### Worked example: maximum zone-centre phonon frequency without LO shift and mean nearest-neighbour distance of crystals that contain copper

Here we look at 7 crystals that contain copper. Their maximum zone-centre phonon frequency without LO shift and mean nearest-neighbour distance were calculated with r2SCAN+rVV10, using the unnamed plane-wave code, and are collected in the table.

| crystal | structure | max. phonon at Γ, no LO shift (cm⁻¹) | mean nearest-neighbour distance (Å) |
|---|---|---|---|
| AlInCu2O4 | P-3m1 | 769.1 | 1.892 |
| AlGaCu2O4 | P-3m1 | 800.8 | 1.873 |
| Ga2CuS4 | P-3m1 | 444.7 | 2.273 |
| CuSnO2 | P4mm | 576.3 | 1.998 |
| Cu3Pd | Cu3Au type | 251.2 | 2.585 |
| GaInCu2O4 | P-3m1 | 747.9 | 1.897 |
| InCuO2 | P6_3/mmc | 734.5 | 1.913 |

Looking down the mean nearest-neighbour distance column, the largest value belongs to Cu3Pd (2.585 Å) and the smallest to AlGaCu2O4 (1.873 Å). The ranking by maximum zone-centre phonon frequency without LO shift and the ranking by mean nearest-neighbour distance are exact reverses of each other.